Table of minimum optical phonon frequency, elastic constant C44 and shear modulus for crystals that contain thorium

The table below lists the minimum optical phonon frequency, elastic constant C44 and shear modulus of 7 crystals that contain thorium. All values were calculated with PBEsol in the unnamed code.

```
crystal,min. optical phonon at Γ (cm⁻¹),C44 (GPa),shear modulus (GPa)
ThCd3 (P6_3/mmc),35.4,28.43,19.6
Th3Al2 (P4/mbm),43.0,52.86,37.3
ThInTe (P4/nmm),51.0,35.70,35.8
ThSbS (P4/nmm),62.7,42.61,49.3
Th2Sn (I4/mcm),67.0,52.76,37.6
ThGaSi (I-4m2),87.2,59.42,51.3
ThFe2Si2 (I4/mmm),134.0,101.53,93.1
```

In most cases, a higher shear modulus goes together with a higher minimum optical phonon frequency. A comparison of Th3Al2 with ThInTe runs against this tendency: Th3Al2 has a higher shear modulus (37.3 GPa against 35.8 GPa), and yet its minimum optical phonon frequency, 43.0 cm⁻¹, is lower than the 51.0 cm⁻¹ of ThInTe. Among the crystals in the table, ThFe2Si2 has the highest minimum optical phonon frequency (134.0 cm⁻¹) and ThCd3 has the lowest minimum optical phonon frequency (35.4 cm⁻¹).